For 10 films that contain silicon, we calculated the work function and surface energy with r2SCAN, using GPAW. The results are collected in the table below.

| crystal | crystal structure | film | work function (eV) | surface energy (J/m²) |
|---|---|---|---|---|
| ZrTiSi2Ge2(100) | C2 | 6.6 Å | 4.145 | 1.585 |
| YRu2Si2(100) | I4/mmm | 6.2 Å | 4.389 | 2.356 |
| PtSi(010) | Pnma | 3.6 Å | 5.116 | 1.212 |
| Si3C(11-20) | P3m1 | 5.1 Å | 5.316 | 1.052 |
| HfSiSe(100) | P4/nmm | 5.4 Å | 4.510 | 1.791 |
| SrSi2(001) | P4_332 | 4.9 Å | 3.327 | 0.893 |
| TiSi3C4(11-20) | P3m1 | 4.7 Å | 4.657 | 2.592 |
| CoPtSi2(010) | Pmc2_1 | 5.9 Å | 4.684 | 2.201 |
| HfSi(100) | Pnma | 6.8 Å | 2.768 | 2.566 |
| WSi2(0001) | P6_222 | 4.4 Å | 4.393 | 2.190 |

TiSi3C4(11-20) has the highest surface energy in the table, at 2.592 J/m², and SrSi2(001) has the lowest surface energy, at 0.893 J/m². In this table, the surface energy shows no clear dependence on the work function.